This table holds the volume per atom and Young's modulus of 16 crystals that contain zinc. The numbers come from PBEsol calculations run in the unnamed plane-wave code. Note the difference: the mean atomic mass is not computed. It is fixed by the formula.

```
crystal             mean atomic mass (u)  volume per atom (Å³)  Young's modulus (GPa)
ZnAlGaO4 (Imma)                     32.3                  9.91                  238.5
Sc3ZnGaCdO8 (R3m)                   36.5                 11.95                  162.4
HfZn3AlGa2 (C2/m)                   77.3                 17.47                  131.8
ZnF2 (Pbcn)                         34.5                 11.40                   89.6
ZnCu2SiSe4 (I-4)                    67.1                 20.73                   81.5
Zn3TeSeS (P3m1)                     72.5                 23.05                   72.6
Zn3Au (Cu3Au type)                  98.3                 14.58                   68.2
Zn2HgO3 (R-3m)                      63.2                 11.94                   64.0
Zn3HgSe4 (Cm)                       89.1                 23.86                   61.4
ZnGaAgSe3 (Cm)                      80.0                 23.67                   58.3
ZnHgSe2 (Pmn2_1)                   106.0                 25.35                   53.4
Zn5Cd2Te6S (R3m)                    96.4                 28.31                   52.2
K2ZnCdAs2 (P-6m2)                   67.6                 27.76                   48.2
Mg3ZnSe4 (P-43m)                    56.8                 25.18                   46.5
MgZnCd2Te4 (Pm)                    103.1                 32.31                   39.4
Mg3Zn2CdTe6 (P31m)                  90.1                 31.58                   38.6
```

The Young's modulus is highest for ZnAlGaO4 (238.5 GPa) and lowest for Mg3Zn2CdTe6 (38.6 GPa). As a rule, a higher Young's modulus comes with a smaller volume per atom. There may be exceptions.

Compare HfZn3AlGa2 (Young's modulus 131.8 GPa, volume per atom 17.47 Å³) with Zn2HgO3 (Young's modulus 64.0 GPa, volume per atom 11.94 Å³). HfZn3AlGa2 has the higher Young's modulus, yet the larger volume per atom. Compare Sc3ZnGaCdO8 with ZnF2 as well. The Young's modulus is 162.4 GPa for Sc3ZnGaCdO8 and 89.6 GPa for ZnF2. So Sc3ZnGaCdO8 has the higher Young's modulus. But the volume per atom of Sc3ZnGaCdO8 (11.95 Å³) is larger than that of ZnF2 (11.40 Å³). This is a further exception.